**Table of crystals that contain zinc with their band gaps**

Here are 8 crystals that contain zinc with their band gaps. The values come from LDA calculations run in Quantum ESPRESSO. The crystal structures were relaxed beforehand with a different method, r2SCAN. The mean atomic mass doesn't come out of the calculations at all. It is fixed by the formula.

```
crystal          mean atomic mass (u)  band gap (eV)
ZnSnSb2 (P-4m2)                 106.9          0.000
HgZnTe2 (P3m1)                  130.3          0.000
ZnCo6P4 (P-6m2)                  49.4          0.000
ZnS (P3m1)                       48.7          1.891
Zn2TeS (P3m1)                    72.6          0.226
Y3ZnAg2 (P-3m1)                  91.3          0.000
ZnS (P6_3mc)                     48.7          1.903
InGaZnO4 (R3m)                   44.8          1.192
```

The mean atomic mass and the band gap tend to move in opposite directions here. Where the mean atomic mass is higher, the band gap is usually smaller. ZnS (P6_3mc) and InGaZnO4 go against it. The mean atomic mass of ZnS (P6_3mc) is higher than that of InGaZnO4 (48.7 u and 44.8 u), but the band gap of ZnS (P6_3mc) is larger: 1.903 eV compared with 1.192 eV.

LDA band gaps are typically on the small side compared with measurements.